# Calculated band gap, formation energy and minimum optical phonon frequency for crystals of space group I-42m

Listed below are the band gap, formation energy and minimum optical phonon frequency of 7 crystals of space group I-42m. All values were calculated with PBEsol using VASP 6.6.1.

| crystal | band gap (eV) | formation energy (eV/atom) | min. optical phonon at Γ (cm⁻¹) |
|---|---|---|---|
| CaLi2PbO4 | 1.6 | -1.8794 | 176.2 |
| Tl2HgSiTe4 | 0.2 | -0.1764 | 19.7 |
| ZnCd3S4 | 1.2 | -0.6628 | 57.3 |
| Zn2GaAgSe4 | 0.7 | -0.5329 | 44.5 |
| AlCd2AuSe4 | 0.1 | -0.4990 | 13.3 |
| GaIn3S4 | 0.0 | -0.4884 | -47.6 |
| ScGaAg2S4 | 1.3 | -0.7931 | 43.2 |

Tl2HgSiTe4 has the highest formation energy of the table, -0.1764 eV/atom, and CaLi2PbO4 the lowest, -1.8794 eV/atom. Where the formation energy is higher, the band gap is usually smaller. Tl2HgSiTe4 does not follow this tendency. Compared with AlCd2AuSe4, it has the higher formation energy (-0.1764 eV/atom against -0.4990 eV/atom), but the larger band gap (0.2 eV against 0.1 eV). Imaginary phonon frequencies are listed as negative values. Where one occurs, the structure is not stable in the form given. It cannot be concluded from these calculations that all of the crystals can be made. Several exist only on paper.